## Computed values for lead-doped crystals: substitution energy, distance to the site's neighbours, change in volume per atom and density of states near the Fermi level

Calculations with r2SCAN in the unnamed plane-wave code gave the substitution energy, distance to the site's neighbours, change in volume per atom and density of states near the Fermi level of 15 lead-doped crystals. The table below shows the results.

```
crystal    crystal structure                      defect  substitution energy (eV)  mean distance to neighbours (Å)  change in volume (%)  DOS within 0.4 eV of the Fermi level (states/eV per atom)
Ti5Ga4              P6_3/mcm  Pb-doped, cell of 36 atoms                     0.707                             2.93                 1.977                                                        0.9
Ti2TaVSi4               Pmm2  Pb-doped, cell of 32 atoms                     3.050                             2.95                 4.016                                                        0.5
ZrTiInN                P-6m2  Pb-doped, cell of 32 atoms                     0.616                             3.09                 0.429                                                        0.5
ZrTi4N5                 C2/m  Pb-doped, cell of 30 atoms                     8.527                             2.37                 4.750                                                        0.4
Sc6In2CN               Fm-3m  Pb-doped, cell of 40 atoms                     0.069                             3.20                 0.050                                                        0.4
Ta3NbC4                 Cmmm  Pb-doped, cell of 32 atoms                     8.021                             2.34                 2.564                                                        0.3
Zr7HfN8                 C2/m  Pb-doped, cell of 32 atoms                     6.902                             2.48                 2.635                                                        0.3
Mg2AgPd               P4/mmm  Pb-doped, cell of 32 atoms                     0.321                             3.10                 2.147                                                        0.3
MgPt5P                P4/mmm  Pb-doped, cell of 28 atoms                     2.302                             2.87                 1.876                                                        0.3
Zr5HfN6                  P-1  Pb-doped, cell of 24 atoms                     6.778                             2.48                 3.593                                                        0.3
MnAl12                  Im-3  Pb-doped, cell of 26 atoms                     1.632                             2.91                 3.392                                                        0.3
Al5Mo                   R-3c  Pb-doped, cell of 36 atoms                     2.649                             2.88                 2.220                                                        0.3
BaZnPdSb2             P4/nmm  Pb-doped, cell of 30 atoms                     0.395                             2.83                 0.331                                                        0.3
TaAlCo2              Heusler  Pb-doped, cell of 32 atoms                     2.858                             2.66                 2.128                                                        0.2
Ga4SbAs2N               Pmm2  Pb-doped, cell of 32 atoms                     0.097                             2.66                 2.534                                                        0.1
```

Crystals with a higher substitution energy mostly have a smaller distance to the site's neighbours. Compare Pb-doped Ti2TaVSi4 and Pb-doped Ga4SbAs2N. The substitution energy is 3.050 eV for Pb-doped Ti2TaVSi4 and 0.097 eV for Pb-doped Ga4SbAs2N. The distance to the site's neighbours is 2.95 Å for Pb-doped Ti2TaVSi4 and 2.66 Å for Pb-doped Ga4SbAs2N. So Pb-doped Ti2TaVSi4 has the higher substitution energy but the larger distance to the site's neighbours. The smallest distance to the site's neighbours is found for Pb-doped Ta3NbC4, with 2.34 Å. The largest is found for Pb-doped Sc6In2CN, with 3.20 Å. The 4 crystals that contain zirconium have a mean distance to the site's neighbours of 2.60 Å. The others have a mean of 2.85 Å.

Only neutral defects are considered. The pure elements serve as the source and sink of the exchanged atoms.